This table holds calculated change in volume per atom and distance to the site's neighbours for 10 point defects in crystals that contain magnesium. I ran the calculations in SevenNet at the SevenNet-l3i5 level.

| crystal | crystal structure | defect | change in volume (%) | mean distance to neighbours (Å) |
|---|---|---|---|---|
| MgZnCdO3 | Cm | 25% Ag | -0.548 | 2.26 |
| MgZn3O4 | P-4m2 | Ni-doped, cell of 32 atoms | -0.080 | 1.99 |
| Mg2CdSe3 | Cc | 5.56% As | 0.086 | 2.54 |
| MgCd3S4 | Amm2 | 16.7% In | 0.552 | 2.53 |
| MgGeN2 | Pna2_1 | C-doped, cell of 32 atoms | 0.719 | 2.03 |
| MgZnTe2 | P-4m2 | Au-doped, cell of 32 atoms | 0.920 | 2.79 |
| MgSe | zinc blende | 3.7% I | 0.931 | 2.90 |
| Mg4ZnO5 | R-3m | F-doped, cell of 40 atoms | 1.484 | 2.27 |
| MgZnGe2O6 | R3 | 25% Ga | 1.567 | 2.00 |
| Mg3ZnO4 | P2_1/m | P-doped, cell of 32 atoms | 5.067 | 2.31 |

Of the crystals listed, P-doped Mg3ZnO4 has the largest change in volume per atom (5.067 %) and MgZnCdO3 with 25% Ag the smallest change in volume per atom (-0.548 %). Sorting the crystals by change in volume per atom does not bring their distance to the site's neighbours into any recognisable order.